Crystals of space group I4mm: formation energy and mean nearest-neighbour distance

The following table holds 17 crystals of space group I4mm. For each of them the formation energy and mean nearest-neighbour distance were calculated with SevenNet-0, and the program used was SevenNet 0.13.0.

| crystal | formation energy (eV/atom) | mean nearest-neighbour distance (Å) |
|---|---|---|
| InBiSeO2 | −1.0607 | 2.428 |
| WSiGe | −0.2011 | 2.659 |
| ZrHfTiN3 | −1.7555 | 2.195 |
| Sr4BiSb | −0.8384 | 3.373 |
| SrLaInO4 | −2.5300 | 2.190 |
| BaTa2Al2Pb3O12 | −2.4244 | 2.115 |
| InBiTeO2 | −1.0420 | 2.475 |
| Sr3HfTiO7 | −3.2029 | 2.146 |
| LuYMgO4 | −3.0939 | 2.020 |
| TaNbO5 | −2.6221 | 1.924 |
| HfTa2Nb2N5 | −1.2098 | 2.195 |
| InBiSO2 | −1.0244 | 2.402 |
| ZrTiCrN3 | −1.2469 | 2.092 |
| BaAuSi2Ge | −0.3897 | 2.735 |
| Ni3IrSi2Ge2 | −0.3673 | 2.405 |
| Zr2HfCN2 | −1.5021 | 2.292 |
| LaAlPbO4 | −2.5942 | 2.113 |

On the whole, the formation energy is higher where the mean nearest-neighbour distance is larger, although this is a tendency and not a strict rule. One exception: SrLaInO4 has a larger mean nearest-neighbour distance than ZrTiCrN3 (2.190 Å against 2.092 Å), while its formation energy is lower (−2.5300 eV/atom against −1.2469 eV/atom).

Compare also InBiSeO2 with InBiSO2: with 2.428 Å against 2.402 Å, the mean nearest-neighbour distance of InBiSeO2 is larger, and still the formation energy of InBiSeO2 is lower, at −1.0607 eV/atom against −1.0244 eV/atom for InBiSO2. The formation energy is highest for WSiGe, at −0.2011 eV/atom, and lowest for Sr3HfTiO7, at −3.2029 eV/atom. Take SrLaInO4 and HfTa2Nb2N5: their mean nearest-neighbour distances (2.190 Å and 2.195 Å) are close, while their formation energies (−2.5300 eV/atom and −1.2098 eV/atom) are clearly apart.